The table lists the electron affinity, band gap and mean nearest-neighbour distance of 12 films that contain gallium, as calculated with LDA in VASP 6.6.1.

```
crystal             crystal structure                    film  electron affinity (eV)  band gap (eV)  mean nearest-neighbour distance (Å)
Al2Ga2InAs5(11-20)                R3m                   6.1 Å                   5.115            0.2                                2.445
Ga3SbP2(11-20)                   P3m1                   7.9 Å                   4.353            0.8                                2.367
Ga2InSb3(100)                   I-4m2                   8.7 Å                   4.240            0.4                                2.652
GaInSbAs(11-20)                   R3m                   8.5 Å                   4.193            0.7                                2.543
GaAlP2(11-20)                    P3m1                   9.6 Å                   4.182            1.6                                2.316
GaIn2As3(100)                   I-4m2                   4.2 Å                   4.126            1.1                                2.483
AlGa2P3(11-20)                   P3m1                   3.8 Å                   4.042            1.8                                2.269
GaAlSb2(11-20)                    R3m                   4.3 Å                   4.011            1.1                                2.592
ScAl2GaN4(110)                      –  8 Å, Ga at the surface                   3.987            1.2                                2.036
Ga3As2N(11-20)                   P3m1                   3.7 Å                   3.689            2.1                                2.110
La2AlGaO6(11-20)                  R-3                  10.8 Å                   3.228            3.3                                1.969
Li3AlGa2O6(100)                  C2/m                   4.3 Å                   2.990            2.2                                1.825
```

The largest mean nearest-neighbour distance in the table is found for Ga2InSb3(100) (2.652 Å), the smallest for Li3AlGa2O6(100) (1.825 Å). Crystals with a larger band gap mostly have a smaller mean nearest-neighbour distance. One exception is given by GaAlSb2(11-20) and Al2Ga2InAs5(11-20), with values of band gap of 1.1 eV and 0.2 eV and values of mean nearest-neighbour distance of 2.592 Å and 2.445 Å. Here the crystal with the larger band gap, GaAlSb2(11-20), has the larger mean nearest-neighbour distance.